### Crystals of space group P1 and their calculated Young's modulus, Poisson's ratio and density

I used MACE with MACE-MPA-0+D3(BJ) to calculate the Young's modulus, Poisson's ratio and density of 13 crystals of space group P1, and the table lists the results.

| crystal | Young's modulus (GPa) | Poisson's ratio | density (g/cm³) |
|---|---|---|---|
| P8Se11O | 24 | 0.2851 | 3.82 |
| Be4I5Br3 | 19 | 0.1857 | 4.06 |
| P8TeSe11 | 26 | 0.2800 | 4.07 |
| Ge2SnS2O4 | 46 | 0.2915 | 4.11 |
| Al2GaSbAsP | 91 | 0.3064 | 4.14 |
| SiGe3N4O2 | 150 | 0.2228 | 4.15 |
| Be2SiGeAs3P | 119 | 0.2842 | 4.21 |
| ZrHfBr6Cl2 | 18 | 0.2500 | 4.38 |
| AlGa5Sb2As4 | 79 | 0.2952 | 5.17 |
| SiGe2PbN4O2 | 90 | 0.2612 | 5.37 |
| AlGa5In2O12 | 162 | 0.3110 | 5.80 |
| AlGa2In3N6 | 176 | 0.2879 | 6.26 |
| AlIn5WO12 | 163 | 0.3348 | 7.05 |

The table shows a general trend of higher densities in crystals with higher Young's moduli. The tendency does not hold for Ge2SnS2O4 and ZrHfBr6Cl2. The Young's modulus is 46 GPa for Ge2SnS2O4 and 18 GPa for ZrHfBr6Cl2, so it is higher for Ge2SnS2O4, whereas the density of Ge2SnS2O4 (4.11 g/cm³) is lower than that of ZrHfBr6Cl2 (4.38 g/cm³). The 3 crystals that contain indium have a mean density of 6.37 g/cm³, and the others one of 4.35 g/cm³.